### Crystals that contain titanium: band gap and effective electron mass

For 6 crystals that contain titanium, the band gap and effective electron mass were calculated with vdW-DF2, using SIESTA 5.4.2. The results are collected in the table that follows. The atomic positions and cell shapes come from a prior relaxation at the r2SCAN level. The mean atomic mass in the table is not a result of the calculations. It follows directly from the chemical formula.

```
crystal     structure  band gap (eV)  electron mass (mₑ)  mean atomic mass (u)
Ba3ZrTi2O9       Pmm2          2.140                 0.8                  49.5
ZrHfTi2O8        C2/m          2.182                 1.2                  41.1
Ti3SiO8          Immm          1.526                 1.3                  25.0
TiRuO3            R3c          0.489                 1.4                  39.4
TiSi3O8          Immm          1.734                 1.7                  21.7
TiSiO4         I4_1md          1.550                 2.1                  23.3
```

Where the effective electron mass is larger, the mean atomic mass is generally lower. One departure from the rule concerns TiRuO3 and Ti3SiO8. Although TiRuO3 has the larger effective electron mass (1.4 mₑ, compared with 1.3 mₑ), its mean atomic mass of 39.4 u is higher than the 25.0 u of Ti3SiO8. Separating out the 3 crystals that contain silicon gives an average effective electron mass of 1.7 mₑ for this group and 1.1 mₑ for all others.